Using the unnamed code at the r2SCAN level, we have calculated the effective hole mass and formation energy of 10 crystals that contain fluorine, and the table below sets them side by side.

```json
[
  {"crystal": "MnIn2F4", "structure": "I4/mmm", "hole mass (mₑ)": 1.2, "formation energy (eV/atom)": -2.1869},
  {"crystal": "BiTeF", "structure": "P6_3mc", "hole mass (mₑ)": 0.5, "formation energy (eV/atom)": -1.2043},
  {"crystal": "In2NiF4", "structure": "I4/mmm", "hole mass (mₑ)": 1.3, "formation energy (eV/atom)": -1.9280},
  {"crystal": "Cs2YAgF6", "structure": "Fm-3m", "hole mass (mₑ)": 2.7, "formation energy (eV/atom)": -3.2246},
  {"crystal": "CaZnBiF", "structure": "P4/nmm", "hole mass (mₑ)": 0.3, "formation energy (eV/atom)": -1.7735},
  {"crystal": "MgHgH3F", "structure": "Amm2", "hole mass (mₑ)": 0.7, "formation energy (eV/atom)": -0.5924},
  {"crystal": "Cs2PtClF5", "structure": "I4mm", "hole mass (mₑ)": 3.7, "formation energy (eV/atom)": -2.2412},
  {"crystal": "ThNa2F6", "structure": "P-62m", "hole mass (mₑ)": 2.5, "formation energy (eV/atom)": -3.8355},
  {"crystal": "Ca3ZnF8", "structure": "Pm-3m", "hole mass (mₑ)": 3.0, "formation energy (eV/atom)": -3.7697},
  {"crystal": "CaMgBiF", "structure": "P4/nmm", "hole mass (mₑ)": 0.4, "formation energy (eV/atom)": -1.9344}
]
```

We can see a general tendency here: where the effective hole mass is larger, the formation energy is mostly lower. Looking closely, Cs2PtClF5 and ThNa2F6 do not fit the pattern. The effective hole mass is 3.7 mₑ for Cs2PtClF5 and 2.5 mₑ for ThNa2F6, while the formation energy is −2.2412 eV/atom for Cs2PtClF5 and −3.8355 eV/atom for ThNa2F6, so the formation energy of Cs2PtClF5 is higher.

We see the same kind of departure in MgHgH3F and CaZnBiF. Of the two, MgHgH3F has the larger effective hole mass, with 0.7 mₑ against 0.3 mₑ for CaZnBiF, and yet the formation energy of MgHgH3F, −0.5924 eV/atom, is higher than that of CaZnBiF, −1.7735 eV/atom. For the 3 crystals that contain bismuth, the mean formation energy is −1.6374 eV/atom, and for all the others it is −2.5398 eV/atom. In the table, MgHgH3F has the highest formation energy and ThNa2F6 the lowest, with values of −0.5924 eV/atom and −3.8355 eV/atom respectively.